### Calculated elastic constant C33, transverse speed of sound and elastic constant C13 of crystals that contain oxygen

Here we collect 11 crystals that contain oxygen and their elastic constant C33, transverse speed of sound and elastic constant C13. Every value was calculated with MACE-MPA-0, using MACE 0.3.16.

| crystal | C33 (GPa) | transverse speed of sound (km/s) | C13 (GPa) |
|---|---|---|---|
| Ga3InB4O12 (R32) | 232.51 | 3.866 | 83 |
| Mg4Bi2O (I4/mmm) | 82.61 | 2.091 | 25 |
| Ba2ZrTaO6 (P4/mmm) | 278.89 | 3.270 | 87 |
| SiO2 (rutile) | 682.52 | 7.029 | 193 |
| ErBi2ClO4 (P4/mmm) | 70.70 | 1.924 | 33 |
| TiTaO4 (P-42_1m) | 313.67 | 3.301 | 145 |
| HfSi3PbO9 (P-6c2) | 184.84 | 3.062 | 70 |
| La2MnCdO6 (R-3) | 201.77 | 1.821 | 78 |
| KLiBi2O6 (R3) | 106.25 | 2.395 | 34 |
| SrMgO2 (P4/mmm) | 209.61 | 4.113 | 55 |
| Na2Li2TaNb3O12 (R3) | 187.54 | 3.100 | 54 |

There is a rough trend that the elastic constant C33 is higher where the elastic constant C13 is higher. ErBi2ClO4 and Mg4Bi2O go the other way. Although the elastic constant C13 of ErBi2ClO4 (33 GPa) is higher than that of Mg4Bi2O (25 GPa), the elastic constant C33 of ErBi2ClO4 (70.70 GPa) is lower than that of Mg4Bi2O (82.61 GPa).